For this exercise we took 6 crystals of space group I-42d that contain arsenic and calculated their formation energy, bulk modulus, lattice parameter a and Poisson's ratio with SevenNet-l3i5, using SevenNet. The results are in the table.

```
crystal,formation energy (eV/atom),bulk modulus (GPa),a (Å),Poisson's ratio
CdSiAs2,-0.1371,57.18,5.99,0.35
CdSnAs2,-0.1444,47.94,6.21,0.35
ZnSnAs2,-0.1952,49.93,5.93,0.34
MgSiAs2,-0.3142,58.03,5.98,0.34
Ga2AsP,-0.3878,66.90,5.62,0.28
MgHfAs2,-0.5096,55.41,6.05,0.41
```

Next we compared the lattice parameter a with the Poisson's ratio. Crystals with a larger lattice parameter a mostly had a higher Poisson's ratio as well, though not in every case. The trend did not hold for every pair. CdSnAs2 had the larger lattice parameter a (6.21 Å against 6.05 Å), yet its Poisson's ratio (0.35) was lower than that of MgHfAs2 (0.41). The highest Poisson's ratio in the table belonged to MgHfAs2, with 0.41, and the lowest to Ga2AsP, with 0.28.